Crystals that contain aluminium compared by elastic constant C12 and density

We calculate the elastic constant C12 and density of 8 crystals that contain aluminium with MACE-MPA-0+D3(BJ) in MACE 0.3.16 and collect the values in the table below.

| crystal | structure | C12 (GPa) | density (g/cm³) |
|---|---|---|---|
| AlAs | wurtzite | 72.24 | 3.7 |
| Al2SbAs | R3m | 48.04 | 4.1 |
| AlGa4P5 | I-4m2 | 41.86 | 3.8 |
| Al2GaInSe6 | P-6m2 | 93.20 | 4.9 |
| LuYAl2O6 | P-3m1 | 121.19 | 6.0 |
| Al2HgSiO6 | P-3m1 | 144.51 | 5.7 |
| Al3Ga5Se8 | P3m1 | 28.48 | 4.5 |
| LaScAlBiO6 | R3 | 132.47 | 7.0 |

Crystals with a higher density mostly have a higher elastic constant C12 as well. Al3Ga5Se8 and AlAs go against this tendency: Al3Ga5Se8 has the higher density (4.5 g/cm³ against 3.7 g/cm³), yet its elastic constant C12 is lower (28.48 GPa against 72.24 GPa).